## Crystals of space group P-6m2 that contain carbon and their computed lattice parameter a and density of states near the Fermi level

For 8 crystals of space group P-6m2 that contain carbon, the following table gives the lattice parameter a and density of states near the Fermi level. These values come from calculations with r2SCAN+rVV10, carried out in VASP. Unlike the other columns, the mean atomic mass is not computed from the calculations. It is fixed by the formula alone.

```
crystal,a (Å),DOS within 0.2 eV of the Fermi level (states/eV per atom),mean atomic mass (u)
BeAu2SiC2,3.039,0.349,75.84
BeAg2SiC2,3.085,0.250,46.14
TiSiC2,3.305,0.090,24.99
HfSiC2,3.481,0.159,57.65
SiGe2C,3.654,0.175,46.34
SiSn2C,4.024,0.359,69.38
SiPb2C,4.170,0.525,113.62
GeSn2C,4.478,0.588,80.52
```

The density of states near the Fermi level ranges from 0.090 states/eV per atom for TiSiC2 up to 0.588 states/eV per atom for GeSn2C, so these two crystals mark the lowest and the highest density of states near the Fermi level in the table. The table suggests that the mean atomic mass follows the density of states near the Fermi level in the same direction, so that a higher density of states near the Fermi level generally goes along with a higher mean atomic mass. BeAg2SiC2 and HfSiC2 run against this tendency. BeAg2SiC2 has the higher density of states near the Fermi level (0.250 states/eV per atom against 0.159 states/eV per atom), while its mean atomic mass of 46.14 u is lower than the 57.65 u of HfSiC2. Along SiGe2C 0.175 states/eV per atom, SiSn2C 0.359 states/eV per atom, SiPb2C 0.525 states/eV per atom, where only one element changes down its group, the density of states near the Fermi level increases from each crystal to the next.